## Table of effective electron mass and electron affinity for sheets that contain selenium

Using VASP with PBE+D3(BJ), I obtained effective electron mass and electron affinity for 12 sheets that contain selenium. These are listed in the table.

| crystal | form | electron mass (mₑ) | electron affinity (eV) |
|---|---|---|---|
| Hf2SnSe3S3 | single layer | 0.362 | 5.4 |
| ZrSeS | single layer | 0.407 | 5.2 |
| ZrHf3Se7S | single layer | 0.309 | 5.1 |
| Hf3TeSe5 | single layer | 0.294 | 4.9 |
| Bi2Sb4Te3Se6 | single layer | 0.102 | 4.6 |
| Sb4Te5Se | 2 layers | 0.099 | 4.3 |
| BiSb3Te4Se2 | single layer | 0.098 | 4.3 |
| GaIn2Se3 | single layer | 0.170 | 4.3 |
| In3TeSeS | single layer | 0.198 | 4.3 |
| Sb2Te2Se | single layer | 0.106 | 4.2 |
| Mo2SeS3 | single layer | 0.544 | 4.0 |
| Al2TeSe | 2 layers | 0.424 | 3.9 |

I find the largest effective electron mass for Mo2SeS3 (0.544 mₑ) and the smallest for BiSb3Te4Se2 (0.098 mₑ). Within this set, the electron affinity does not follow the effective electron mass in any recognizable manner. The mean effective electron mass is 0.101 mₑ for the 4 crystals that contain antimony and 0.339 mₑ for those that do not.